This table gives calculated values of the bulk modulus, minimum optical phonon frequency and volume per atom for 11 crystals that contain sulfur. The calculations used PBEsol as implemented in VASP 6.6.1.

```
crystal     structure  bulk modulus (GPa)  min. optical phonon at Γ (cm⁻¹)  volume per atom (Å³)
NaLaS2           R-3m               41.67                            114.9                  24.8
La2SO2          P-3m1              107.88                            105.8                  19.2
AlAuS2           R-3m               86.38                             87.9                  19.0
ZnInPS            R3m               68.29                             59.7                  22.6
Li2LuBiS4        C2/m               49.63                             58.9                  19.8
ZnCd2S3          Imm2               66.68                             54.2                  22.8
MgHgS2          P-4m2               58.67                             52.9                  23.9
MgMnCd2S4          Pm               61.15                             41.6                  23.2
MgZn2CdS4        P3m1               67.70                             38.0                  21.4
SnPb4Se3S2       R-3m               56.26                             34.0                  26.9
Hg2SeS             Cm               54.46                             19.9                  27.2
```

The volume per atom ranges from 19.0 Å³ for AlAuS2 to 27.2 Å³ for Hg2SeS. There is a tendency for the volume per atom to be smaller where the bulk modulus is higher. MgMnCd2S4 and Li2LuBiS4 go against this tendency. The bulk modulus of MgMnCd2S4 is higher (61.15 GPa against 49.63 GPa), while its volume per atom is larger: 23.2 Å³ against 19.8 Å³.